**The minimum direct gap and refractive index of crystals that contain oxygen**

We calculated the minimum direct gap and refractive index for 12 crystals that contain oxygen with PBEsol in Quantum ESPRESSO 7.5. The results are given in the table. The structures used here had first been relaxed with a different method, PBE. Only the mean atomic mass was independent of the calculations, being fixed by the formula of each crystal.

| crystal | structure | minimum direct gap (eV) | long-wavelength refractive index | mean atomic mass (u) |
|---|---|---|---|---|
| Al2O3 | R-3 | 5.584 | 1.8 | 20.4 |
| SiO2 | Fd-3m | 5.456 | 1.4 | 20.0 |
| SiO2 | rutile | 5.020 | 1.9 | 20.0 |
| ZrHfO4 | P-4m2 | 4.295 | 2.3 | 55.6 |
| SiGeO4 | F-43m | 4.089 | 1.5 | 27.5 |
| ZrO2 | P4_2/nmc | 4.072 | 2.4 | 41.1 |
| PbTiO3 | P4mm | 2.804 | 2.5 | 60.6 |
| NaHO | Cmcm | 2.757 | 1.5 | 13.3 |
| HfSnO4 | P-4m2 | 1.814 | 2.3 | 60.2 |
| SrSnO3 | cubic perovskite | 1.688 | 2.1 | 50.9 |
| SnO2 | I4_1/amd | 1.540 | 2.1 | 50.2 |
| SnO2 | Fd-3m | 1.330 | 1.7 | 50.2 |

Reading down the column, we found the highest refractive index for PbTiO3 (2.5) and the lowest refractive index for SiO2 (Fd-3m) (1.4). Crystals with a higher refractive index mostly had a higher mean atomic mass as well, though the tendency was not strict. Comparing ZrO2 with SrSnO3 gave a counterexample. The refractive index of ZrO2, 2.4, was higher than that of SrSnO3, 2.1, whereas its mean atomic mass, 41.1 u, was lower than the 50.9 u found for SrSnO3. Averaged over the 3 crystals that contain silicon, the refractive index was 1.6. The remaining crystals averaged 2.1.